Crystals of space group R32 that contain oxygen compared by volume per atom and band gap

The table lists the volume per atom and band gap of 9 crystals of space group R32 that contain oxygen, calculated with PBEsol in VASP 6.6.1.

```
crystal      volume per atom (Å³)  band gap (eV)
NaLi3Ta4O12                 10.93          3.095
SrZrGa2O6                   11.08          3.183
LiNbO3                      12.10          2.675
Hf2ZnHgO6                   12.25          1.865
KLiBi2O6                    13.59          0.246
BaZr3O6                     13.62          0.000
YAuO3                       13.72          0.000
Na2TaNO6                    14.42          1.247
Na2SbNO6                    14.43          1.860
```

The volume per atom ranges from 10.93 Å³ for NaLi3Ta4O12 to 14.43 Å³ for Na2SbNO6. The band gap and the volume per atom tend to move in opposite directions: a larger band gap usually comes with a smaller volume per atom. The tendency does not hold for Na2SbNO6 and BaZr3O6. Although Na2SbNO6 has a larger band gap (1.860 eV against 0.000 eV), its volume per atom is larger than that of BaZr3O6 (14.43 Å³ against 13.62 Å³).